# Results for sheets that contain tungsten: mean nearest-neighbour distance and ionisation energy

Below are 15 sheets that contain tungsten with their mean nearest-neighbour distance and ionisation energy, each calculated with r2SCAN+D3(BJ) using VASP.

```json
[
  {"crystal": "WS3", "form": "3 layers", "mean nearest-neighbour distance (Å)": 2.1905, "ionisation energy (eV)": 5.969},
  {"crystal": "Cu2WS4", "form": "single layer", "mean nearest-neighbour distance (Å)": 2.2532, "ionisation energy (eV)": 5.857},
  {"crystal": "WMo3S8", "form": "single layer", "mean nearest-neighbour distance (Å)": 2.4007, "ionisation energy (eV)": 6.066},
  {"crystal": "W3MoS8", "form": "single layer", "mean nearest-neighbour distance (Å)": 2.4044, "ionisation energy (eV)": 5.961},
  {"crystal": "WS2", "form": "4 layers", "mean nearest-neighbour distance (Å)": 2.4056, "ionisation energy (eV)": 5.286},
  {"crystal": "WMoSe2S2", "form": "single layer", "mean nearest-neighbour distance (Å)": 2.4459, "ionisation energy (eV)": 5.673},
  {"crystal": "W2TeS3", "form": "2 layers", "mean nearest-neighbour distance (Å)": 2.4544, "ionisation energy (eV)": 4.411},
  {"crystal": "W2Se3S", "form": "single layer", "mean nearest-neighbour distance (Å)": 2.4682, "ionisation energy (eV)": 5.420},
  {"crystal": "WMoTe2S2", "form": "single layer", "mean nearest-neighbour distance (Å)": 2.5134, "ionisation energy (eV)": 5.223},
  {"crystal": "WMoSe4", "form": "3 layers", "mean nearest-neighbour distance (Å)": 2.5270, "ionisation energy (eV)": 5.152},
  {"crystal": "WSe2", "form": "2 layers", "mean nearest-neighbour distance (Å)": 2.5314, "ionisation energy (eV)": 5.174},
  {"crystal": "WMoTeSe3", "form": "2 layers", "mean nearest-neighbour distance (Å)": 2.5594, "ionisation energy (eV)": 4.716},
  {"crystal": "W2TeSe3", "form": "2 layers", "mean nearest-neighbour distance (Å)": 2.5624, "ionisation energy (eV)": 5.328},
  {"crystal": "WTeSe", "form": "single layer", "mean nearest-neighbour distance (Å)": 2.6028, "ionisation energy (eV)": 4.986},
  {"crystal": "WMoTe4", "form": "single layer", "mean nearest-neighbour distance (Å)": 2.7215, "ionisation energy (eV)": 4.939}
]
```

Crystals with a higher ionisation energy tend to have a smaller mean nearest-neighbour distance, though not in every case. One exception involves W2TeSe3 and W2TeS3. The ionisation energy of W2TeSe3 (5.328 eV) exceeds that of W2TeS3 (4.411 eV), while its mean nearest-neighbour distance (2.5624 Å) is larger than that of W2TeS3 (2.4544 Å). Among the crystals that contain tellurium, 6 in number, the ionisation energy averages 4.934 eV. Among the rest it averages 5.618 eV. Of all entries, WMo3S8 has the highest ionisation energy (6.066 eV) and W2TeS3 the lowest ionisation energy (4.411 eV).